## Calculated density of states near the Fermi level and density of states at the Fermi level of crystals of two elements

Using VASP 6.6.1 at the r2SCAN level, we calculated the density of states near the Fermi level and density of states at the Fermi level of 17 crystals of two elements. The results are tabulated below. These calculations start from structures that had already been relaxed with PBEsol.

<table>
<tr><th>crystal</th><th>structure</th><th>DOS within 0.2 eV of the Fermi level (states/eV per atom)</th><th>DOS at the Fermi level (states/eV per atom)</th></tr>
<tr><td>TiCo2</td><td>cubic Laves</td><td>1.295</td><td>1.40</td></tr>
<tr><td>HfCo2</td><td>cubic Laves</td><td>0.481</td><td>1.39</td></tr>
<tr><td>NbCo2</td><td>cubic Laves</td><td>1.442</td><td>1.39</td></tr>
<tr><td>ZrCo2</td><td>cubic Laves</td><td>1.184</td><td>1.22</td></tr>
<tr><td>Mn4N</td><td>Pm-3m</td><td>0.807</td><td>0.80</td></tr>
<tr><td>TaCo2</td><td>cubic Laves</td><td>0.794</td><td>0.69</td></tr>
<tr><td>WS3</td><td>ReO3 type</td><td>0.590</td><td>0.60</td></tr>
<tr><td>TiCu</td><td>P4/nmm</td><td>0.559</td><td>0.59</td></tr>
<tr><td>TiN</td><td>P6_3/mmc</td><td>0.495</td><td>0.51</td></tr>
<tr><td>NbO2</td><td>P4_2/mnm</td><td>0.472</td><td>0.49</td></tr>
<tr><td>LaGa2</td><td>P6/mmm</td><td>0.447</td><td>0.43</td></tr>
<tr><td>VO2</td><td>P4_2/mnm</td><td>0.433</td><td>0.40</td></tr>
<tr><td>Al3Sn</td><td>I4/mmm</td><td>0.398</td><td>0.38</td></tr>
<tr><td>SrGa2</td><td>P6/mmm</td><td>0.402</td><td>0.38</td></tr>
<tr><td>TiSi2</td><td>Fddd</td><td>0.339</td><td>0.35</td></tr>
<tr><td>MoN</td><td>P6_3/mmc</td><td>0.347</td><td>0.34</td></tr>
<tr><td>HfSi</td><td>Pnma</td><td>0.194</td><td>0.18</td></tr>
</table>

- As a rule, though not in every case, the density of states at the Fermi level is higher where the density of states near the Fermi level is higher.
- Compare TaCo2 with HfCo2: the former has the higher density of states near the Fermi level, at 0.794 states/eV per atom against 0.481 states/eV per atom, but its density of states at the Fermi level of 0.69 states/eV per atom is lower than the 1.39 states/eV per atom of HfCo2.
- The 5 crystals that contain cobalt have a mean density of states at the Fermi level of 1.22 states/eV per atom, compared with 0.45 states/eV per atom for the rest.